### Computed Poisson's ratio, transverse speed of sound and bulk modulus of selected crystals that contain molybdenum

This table collects calculated Poisson's ratio, transverse speed of sound and bulk modulus for 7 crystals that contain molybdenum. All values come from PET-MAD-S 1.6 calculations carried out in UPET 0.3.1.

| crystal | structure | Poisson's ratio | transverse speed of sound (km/s) | bulk modulus (GPa) |
|---|---|---|---|---|
| TiMo3N4 | P2/m | 0.240 | 4.533 | 266.6 |
| NbMo2N3 | P-6m2 | 0.246 | 4.535 | 295.7 |
| WMoC | Pca2_1 | 0.329 | 2.960 | 295.1 |
| Nb3Mo2N5 | R-3m | 0.422 | 2.238 | 258.5 |
| PdMoS4 | Imma | 0.309 | 2.065 | 46.3 |
| MoO3 | ReO3 type | 0.279 | 4.991 | 211.1 |
| NbW2Mo3 | C2/m | 0.284 | 2.731 | 188.2 |

- The transverse speed of sound is highest for MoO3 and lowest for PdMoS4, the two values being 4.991 km/s and 2.065 km/s.
- There is a general tendency for the transverse speed of sound to be lower in crystals with a higher Poisson's ratio.
- The tendency does not hold for MoO3 and TiMo3N4. With a Poisson's ratio of 0.279, MoO3 exceeds TiMo3N4 (0.240), while its transverse speed of sound of 4.991 km/s is higher than the 4.533 km/s of TiMo3N4.
- Close agreement in Poisson's ratio between MoO3 and NbW2Mo3 (0.279 against 0.284) is not matched in transverse speed of sound, where the values are 4.991 km/s and 2.731 km/s.